Change in volume per atom and distance to the site's neighbours of gold-doped crystals

The table below lists change in volume per atom and distance to the site's neighbours for 6 gold-doped crystals, calculated with PBEsol in VASP.

| crystal | crystal structure | defect | change in volume (%) | mean distance to neighbours (Å) |
|---|---|---|---|---|
| NiCO3 | R-3c | Au-doped, cell of 40 atoms | 3.95 | 2.26 |
| Ba2CuHgO4 | P4/mmm | Au-doped, cell of 32 atoms | 3.04 | 2.02 |
| ZnIr2B2 | I4/mmm | Au-doped, cell of 25 atoms | 2.07 | 2.78 |
| Al | I4/mmm | Au-doped, cell of 36 atoms | -0.12 | 2.84 |
| MgZnSnSe4 | I-4 | Au-doped, cell of 35 atoms | -0.48 | 2.55 |
| Mg2Cd3Ag3 | P-6m2 | Au-doped, cell of 24 atoms | -1.12 | 2.92 |

Among these crystals the change in volume per atom is largest for Au-doped NiCO3 (3.95 %) and smallest for Au-doped Mg2Cd3Ag3 (-1.12 %). The data indicate that a smaller change in volume per atom is usually found alongside a larger distance to the site's neighbours. Against the tendency, Au-doped NiCO3 shows a larger distance to the site's neighbours than Au-doped Ba2CuHgO4 (2.26 Å against 2.02 Å) together with a larger change in volume per atom (3.95 % against 3.04 %).